Crystals of three elements, calculated Fermi velocities

The table lists 9 crystals of three elements with their Fermi velocities, calculated with RPBE in Quantum ESPRESSO 7.5. The calculations used structures previously relaxed with PBE. The mean atomic mass is not a calculated result. It follows from the formula.

```
crystal  structure  mean Fermi velocity (×10⁵ m/s)  mean atomic mass (u)
AlNiCu2       Cmmm                           4.711                  53.2
VNiCu         Imm2                           3.309                  57.7
Mn2ZnCu     P4/mmm                           2.952                  59.7
OsBC         P-6m2                           5.323                  71.0
HfNbC2      P4/mmm                           6.992                  73.9
In2SbN       P-4m2                           5.149                  91.4
ZnCd2Ag    Heusler                          13.843                  99.5
CrAuTe2      P-3m1                           5.225                 126.0
LaMgHg2    Heusler                           7.192                 141.1
```

- As a rule, the mean atomic mass rises with the Fermi velocity in this table.
- An exception is AlNiCu2: its Fermi velocity is higher than that of Mn2ZnCu (4.711 ×10⁵ m/s against 2.952 ×10⁵ m/s), yet its mean atomic mass is lower (53.2 u against 59.7 u).
- The Fermi velocity ranges from 2.952 ×10⁵ m/s for Mn2ZnCu to 13.843 ×10⁵ m/s for ZnCd2Ag.
- The Fermi velocity of OsBC (5.323 ×10⁵ m/s) is close to that of CrAuTe2 (5.225 ×10⁵ m/s). Their mean atomic masses, 71.0 u and 126.0 u, differ clearly.